**Calculated density, lattice parameter a and band gap of crystals with the zinc-blende structure that contain chlorine**

This exercise uses calculated data for 6 crystals with the zinc-blende structure that contain chlorine. The table gives density, lattice parameter a and band gap, obtained with PBE in VASP. The mean atomic masses require no calculation. They are taken from the formulas.

| crystal | density (g/cm³) | a (Å) | mean atomic mass (u) | band gap (eV) |
|---|---|---|---|---|
| TlCl | 4.268 | 7.200 | 119.9 | 3.26 |
| AgCl | 4.295 | 6.052 | 71.7 | 1.29 |
| NaCl | 1.595 | 6.243 | 29.2 | 4.86 |
| LiCl | 1.684 | 5.509 | 21.2 | 5.97 |
| CuCl | 4.116 | 5.426 | 49.5 | 0.53 |
| KCl | 1.401 | 7.071 | 37.3 | 4.73 |

The band gap ranges from 0.53 eV for CuCl to 5.97 eV for LiCl. So LiCl has the largest value, and CuCl has the smallest. Compare any two crystals in the table. In most cases, the one with the higher mean atomic mass has the smaller band gap. TlCl and CuCl run against this tendency. Although TlCl has the higher mean atomic mass (119.9 u, compared with 49.5 u for CuCl), its band gap of 3.26 eV is larger than the 0.53 eV of CuCl. Look at LiCl 5.97 eV, NaCl 4.86 eV, KCl 4.73 eV. The crystals differ only in one element, which descends its group. The band gap decreases throughout.

With PBE, calculated band gaps usually come out smaller than measured band gaps.